### Formation energy and Debye temperature of crystals that contain selenium

Each of the 11 crystals that contain selenium in the table was calculated with PBEsol using VASP, and the columns give their formation energy and Debye temperature.

| crystal | structure | formation energy (eV/atom) | elastic Debye temperature (K) |
|---|---|---|---|
| Sr2PdSe3 | Immm | −1.37 | 228.1 |
| Ga2CuAgSe4 | I-4 | −0.43 | 242.0 |
| MgHgSe2 | P6_3mc | −0.69 | 173.4 |
| Cd3PbSe4 | Pm-3m | −0.45 | 226.0 |
| Ga2AgAsSeS | C222_1 | −0.39 | 256.4 |
| ZnCu2GeSe4 | I-42m | −0.34 | 270.0 |
| Ga4Te2Se3S | Cm | −0.49 | 204.8 |
| CaMg2CdSe4 | Cm | −1.16 | 172.2 |
| AlInSe3 | R-3 | −0.64 | 252.0 |
| KNa7Se4 | P-43m | −1.03 | 239.5 |
| Ag6AsPSe8 | Pm | −0.05 | 155.4 |

For these crystals, the Debye temperature and the formation energy appear to be unrelated. In Debye temperature, Ga2CuAgSe4 and KNa7Se4 hardly differ (242.0 K against 239.5 K). In formation energy, however, they are well apart, at −0.43 eV/atom and −1.03 eV/atom.